Here are 9 crystals of four elements. We calculated their band gap and maximum atomic spin moment with AM05+U, using VASP. The structures weren't relaxed with the same method. That was done beforehand with r2SCAN. These results say nothing about whether the crystals can be made. Some of them have only been proposed on paper.

```
crystal     structure  band gap (eV)  max. spin moment of an atom (μB)
Mg4ZnNi3O8      P-6m2           1.75                              1.76
La3Al2FeO9       Cmmm           1.50                              4.31
CaMnC2O6          R-3           3.85                              4.63
Ti2FeNiO6          R3           1.37                              3.73
Ba2NbFeO6      P4/mmm           0.00                              4.26
Li3Fe3PdO8       R-3m           1.26                              4.27
Mg4Zn3NiO8       P3m1           1.82                              1.78
Mg2ZnNiO4          Pm           1.47                              1.76
VCuBr2F          P2/m           0.94                              2.71
```

In this set of crystals, the maximum atomic spin moment and the band gap don't show a clear connection. There are 3 crystals here that contain magnesium. On average their maximum atomic spin moment is 1.77 μB, against 3.98 μB for the remaining ones.